The values in the table were obtained from r2SCAN calculations in VASP and cover the maximum atomic spin moment and band gap of 14 crystals of space group I4_1md. Structural relaxation had been carried out earlier with PBEsol, and the relaxed structures were used as given. The mean atomic mass was taken from the chemical formula and was not calculated.

```
crystal  mean atomic mass (u)  max. spin moment of an atom (μB)  band gap (eV)
MnCr2O4                  31.8                               4.4          2.109
TaCrO4                   49.5                               2.8          1.908
LiVBr4                   62.9                               1.9          0.506
LiVCl4                   33.3                               1.9          0.528
LiVF4                    22.3                               1.9          0.564
LiVH4                    10.3                               1.8          0.437
MoSnO4                   46.4                               1.8          0.000
NbVO4                    34.6                               1.7          0.147
V2TeO2                   52.3                               1.6          0.000
V2SeO2                   42.6                               1.5          0.000
TiVO4                    27.1                               1.0          0.000
HfVO4                    48.9                               1.0          0.000
CeAlSn                   95.3                               1.0          0.000
CeAlSi                   65.1                               0.9          0.000
```

Of the crystals in the table, MnCr2O4 had the largest maximum atomic spin moment, at 4.4 μB, and CeAlSi the smallest maximum atomic spin moment, at 0.9 μB. Crystals with a larger band gap mostly had a larger maximum atomic spin moment as well. The tendency did not hold for NbVO4 and MoSnO4. Although the band gap of NbVO4 was larger (0.147 eV, compared with 0.000 eV), its maximum atomic spin moment came out smaller (1.7 μB, compared with 1.8 μB).